The table below lists the change in volume per atom and distance to the site's neighbours of 13 point defects in crystals that contain tin, calculated at the PBE level with CP2K.

| crystal | crystal structure | defect | change in volume (%) | mean distance to neighbours (Å) |
|---|---|---|---|---|
| Si4Ge5Sn | Cm | C-doped, cell of 30 atoms | −4.38 | 2.0853 |
| Si4Ge3Sn | P3m1 | B-doped, cell of 32 atoms | −3.01 | 2.1559 |
| SnC | P6_3mc | 25% N | 1.65 | 2.2216 |
| Si3Ge5Sn2 | R3m | 20% C | −9.88 | 2.3055 |
| SiSn | Pmma | 6.25% Ga | 0.26 | 2.5725 |
| SiGe2Sn | P3m1 | 11.1% Sb | 0.37 | 2.6638 |
| SiGe2Sn3 | P3m1 | 12.5% P | 0.41 | 2.6803 |
| Ge3Sn | P3m1 | 25% Sb | 0.97 | 2.7164 |
| ZnSnSb2 | I-42d | 25% Ag | 1.02 | 2.7350 |
| GeSnTeS | R3m | 14.3% P | −0.60 | 2.8164 |
| SnPbSeS | R3m | 14.3% N | −1.72 | 2.8377 |
| SnPb4S5 | Immm | 25% Li | −7.79 | 2.8656 |
| SrCaSn | Pnma | 12.5% Y | −2.21 | 3.7068 |

Comparing distance to the site's neighbours with change in volume per atom across the table shows no obvious pattern. GeSnTeS with 14.3% P and SnPb4S5 with 25% Li have nearly the same distance to the site's neighbours (2.8164 Å and 2.8656 Å) but clearly different changes in volume per atom (−0.60 % and −7.79 %).